## Films with (001) faces: mean nearest-neighbour distance, band gap, ionisation energy and surface energy

I ran 11 films with (001) faces through Quantum ESPRESSO 7.5 at the PBEsol level. The table gives their mean nearest-neighbour distance, band gap, ionisation energy and surface energy.

| crystal | crystal structure | film | mean nearest-neighbour distance (Å) | band gap (eV) | ionisation energy (eV) | surface energy (J/m²) |
|---|---|---|---|---|---|---|
| BeO(001) | P4_2/mnm | 10.8 Å | 1.5885 | 5.51 | 7.0 | 1.901 |
| TiO2(001) | P4_2/mnm | 5.9 Å | 1.7868 | 2.78 | 6.9 | 1.114 |
| ScNbO4(001) | P2/c | 10.1 Å | 1.9156 | 3.08 | 6.8 | 1.307 |
| ZrO2(001) | P4_2/mnm | 9.7 Å | 1.9762 | 3.84 | 6.1 | 1.660 |
| Sb2O3(001) | Pccn | 8.1 Å | 2.0065 | 2.12 | 5.8 | 0.759 |
| YTaO4(001) | P2_1 | 5.3 Å | 2.0218 | 2.47 | 3.6 | 1.829 |
| ZrSO(001) | P2_13 | 11.4 Å | 2.1768 | 1.92 | 4.8 | 1.537 |
| K2MnF4(001) | I4/mmm | 13.1 Å | 2.2533 | 0.96 | 2.0 | 0.230 |
| CdS2(001) | Pa-3 | 6.3 Å | 2.2625 | 1.16 | 5.1 | 0.273 |
| NaF(001) | rock salt | 6.9 Å | 2.3154 | 5.66 | 6.8 | 0.293 |
| PbS(001) | rock salt | 8.8 Å | 2.8564 | 0.88 | 4.4 | 0.309 |

NaF(001) has the largest band gap, at 5.66 eV. PbS(001) has the smallest, at 0.88 eV. If you sort by ionisation energy, the band gap mostly rises along with it. A higher ionisation energy tends to mean a larger band gap. YTaO4(001) and CdS2(001) are a counterexample. With 5.1 eV against 3.6 eV, CdS2(001) has the higher ionisation energy. But its band gap is smaller: 1.16 eV, against 2.47 eV for YTaO4(001). Of these crystals, 3 contain sulfur. Their mean band gap is 1.32 eV, against 3.30 eV for the rest. Compare TiO2(001) and NaF(001). Their ionisation energies are close, 6.9 eV and 6.8 eV. Their band gaps, 2.78 eV and 5.66 eV, are clearly apart.